## Table of volume per atom and density of states near the Fermi level for crystals that contain tungsten

This update covers 12 crystals that contain tungsten, with the volume per atom and density of states near the Fermi level of each calculated with PBE in SIESTA.

| crystal | volume per atom (Å³) | DOS within 0.2 eV of the Fermi level (states/eV per atom) |
|---|---|---|
| Ti4WC5 (R-3m) | 10.277 | 0.244 |
| HfW2 (cubic Laves) | 18.444 | 0.411 |
| Zr3Ru2WSi3 (Amm2) | 16.341 | 0.390 |
| TiWN (Cmmm) | 12.437 | 0.634 |
| ZnWO3 (R-3c) | 10.896 | 0.439 |
| TiW7 (P2/m) | 16.166 | 0.462 |
| W6Mo (Fmmm) | 16.175 | 0.489 |
| PtW (P4/mmm) | 15.597 | 0.788 |
| ZrHfW4 (F-43m) | 18.637 | 0.428 |
| WMo (Cmme) | 16.050 | 0.552 |
| Nb2WMo2 (I4/mmm) | 16.758 | 0.539 |
| CrW3N4 (P3m1) | 11.659 | 0.525 |

At the top end of the volume per atom column is ZrHfW4 (18.637 Å³), and at the bottom end is Ti4WC5 (10.277 Å³). Put side by side, the density of states near the Fermi level and volume per atom values show no clear pattern.